**Crystals that contain sulfur: static permittivity and Debye temperature**

In this experiment 12 crystals that contain sulfur were calculated with PBEsol in the unnamed plane-wave code, and their static permittivity and Debye temperature are set out below.

| crystal | static relative permittivity | elastic Debye temperature (K) |
|---|---|---|
| Mg6SeS5 (P-62m) | 14.1 | 484.45 |
| MgZn4S5 (Imm2) | 8.5 | 348.24 |
| Li2Al2SeS3 (C2) | 7.1 | 347.84 |
| Lu2SO2 (Ima2) | 15.7 | 334.48 |
| Zn2SeS (P-4m2) | 9.7 | 309.05 |
| TaCu3S4 (P-43m) | 6.7 | 282.57 |
| LiGaSeS (I2_12_12_1) | 8.3 | 277.11 |
| AlPSe2S2 (C2) | 8.9 | 243.79 |
| Mg4CdSe4S (Imm2) | 7.7 | 235.59 |
| KInS2 (I4/mcm) | 9.3 | 232.44 |
| Al2Au2SeS3 (C2) | 13.6 | 212.36 |
| GeSn3Se2S6 (P1) | 10.5 | 157.52 |

The highest static permittivity belongs to Lu2SO2 (15.7) and the lowest to TaCu3S4 (6.7). Ordering the crystals by static permittivity does not bring the Debye temperature into any recognisable order.